Using rev-vdW-DF2 as implemented in VASP, we computed the defect formation energy and outward shift of the neighbours of 14 point defects in crystals that contain tellurium. The table below summarizes these values.

```
crystal,crystal structure,defect,defect formation energy (eV),mean outward shift of neighbours (Å)
Mo2Te3S,P3m1,"S-on-Mo antisite (next to 6 Te), cell of 24 atoms",2.24,0.177
Mo2Te3Se,P3m1,"Se-on-Mo antisite (next to 3 Se and 3 Te), cell of 24 atoms",4.00,0.176
MnBi2Te4,R-3m,"Mn vacancy, +3% biaxial strain in the (0001) plane, cell of 27 atoms",0.24,0.081
Ge2Sb2Te5,P-3m1,"Sb-on-Ge antisite, cell of 36 atoms",0.44,0.080
HfNbTe4,P-6m2,"Hf-on-Nb antisite, cell of 24 atoms",-0.65,0.062
WMoTe3S,P3m1,"S vacancy, +2.4% biaxial strain in the (0001) plane, cell of 23 atoms",3.62,0.053
Pt4TeSe3S4,Cm,"Pt-on-S antisite (site 2 of 4), cell of 24 atoms",0.98,-0.007
PbBi2Te4,R3m,"Bi-on-Pb antisite, cell of 28 atoms",0.50,-0.040
Pt2TeSeS2,P3m1,"Pt-on-Se antisite, cell of 24 atoms",0.93,-0.044
GeSb2Te2Se2,R3m,"Ge vacancy, cell of 27 atoms",1.39,-0.050
WMoTe2Se2,P3m1,"Se vacancy (next to 3 W), cell of 23 atoms",3.39,-0.113
PtGeSb2Te5,P3m1,"Sb vacancy (site 2 of 2), cell of 35 atoms",-0.43,-0.114
W2TeSe3,P3m1,"Se vacancy (site 2 of 3), cell of 23 atoms",3.13,-0.118
WMoTeSe3,P3m1,"W-on-Se antisite (site 3 of 3), cell of 24 atoms",5.63,-0.141
```

The values of the defect formation energy span from -0.65 eV, found for the Hf-on-Nb antisite in HfNbTe4, to 5.63 eV, found for the W-on-Se antisite in WMoTeSe3. Within this table, the outward shift of the neighbours and the defect formation energy show no clear relation to each other. Averaged over the 5 crystals that contain molybdenum, the defect formation energy is 3.78 eV, compared with 0.73 eV for the remaining ones. The Se vacancy in WMoTe2Se2 and the Sb vacancy in PtGeSb2Te5 have nearly the same outward shift of the neighbours (-0.113 Å and -0.114 Å), but their defect formation energy differs clearly, at 3.39 eV and -0.43 eV.